# Bulk modulus and Young's modulus of crystals that contain sulfur from calculation

Below are the calculated bulk modulus and Young's modulus of 15 crystals that contain sulfur. All values come from PET-MAD-S 1.6 calculations in UPET 0.3.1.

```
crystal      structure  bulk modulus (GPa)  Young's modulus (GPa)
K4GeCS6          P-62m                22.1                  20.50
Li2CuTeS3I          Cm                29.4                  26.00
InCd2AgS4       Pmn2_1                57.5                  37.72
Cd2HgSeS2         Imm2                54.6                  39.39
Hg8Te4Se3S        C2/m                56.6                  43.08
AgGaS2           I-42d                62.2                  53.64
RbKCu6S4            Cm                46.6                  56.64
ZnCdSeS           Pmm2                60.2                  60.09
Pb2SeS            C2/m                51.9                  64.06
Zn3Te2S           C222                54.1                  66.63
PtSn3S8           R-3m                47.0                  72.66
Al4Cd2Se5S3         Cm                77.5                  81.25
GaS          rock salt                78.7                  96.16
Nb4P4Se3S           C2               122.0                 169.84
FeS2              Pnnm               150.5                 296.10
```

In this set, K4GeCS6 has the lowest Young's modulus, 20.50 GPa, and FeS2 the highest, 296.10 GPa. As a tendency, the bulk modulus is higher for the crystals with a higher Young's modulus. PtSn3S8 and InCd2AgS4 run against this tendency. The Young's modulus is 72.66 GPa for PtSn3S8 and 37.72 GPa for InCd2AgS4, but the bulk modulus of PtSn3S8, 47.0 GPa, is lower than that of InCd2AgS4, 57.5 GPa. The same holds for Zn3Te2S relative to AgGaS2: the Young's modulus is higher for Zn3Te2S (66.63 GPa vs. 53.64 GPa), whereas the bulk modulus is lower (54.1 GPa vs. 62.2 GPa).

The calculations leave open whether all of these crystals can be made. Some of them have only been proposed on paper.